We look at the formation energy and density of 7 crystals that contain copper. The numbers are calculated, not measured. The method is PBE, and the program is CP2K.

```
crystal    structure  formation energy (eV/atom)  density (g/cm³)
La2CuS4       I4/mmm                     −1.5683              5.0
ScZn2CuS4      I-42m                     −1.0068              3.7
ZnCuO2        P4/mmm                     −0.8426              6.7
Al3Cu2Rh        Fmm2                     −0.2809              6.1
CuSeS         Pmn2_1                     −0.0932              5.2
CoCuSn2       Pmn2_1                      0.1813              8.4
Cu3AgRu4        R-3m                      0.3822             10.5
```

A higher formation energy usually means a higher density in this table. The link is a tendency, not an exact one. An exception appears with CuSeS and ZnCuO2. Of the two, CuSeS has the higher formation energy: −0.0932 eV/atom versus −0.8426 eV/atom. Its density, however, is lower: 5.2 g/cm³ versus 6.7 g/cm³. The highest density in the table is that of Cu3AgRu4. The lowest is that of ScZn2CuS4. Split the table into two groups. The 3 crystals that contain sulfur average 4.6 g/cm³ in density. The rest average 7.9 g/cm³.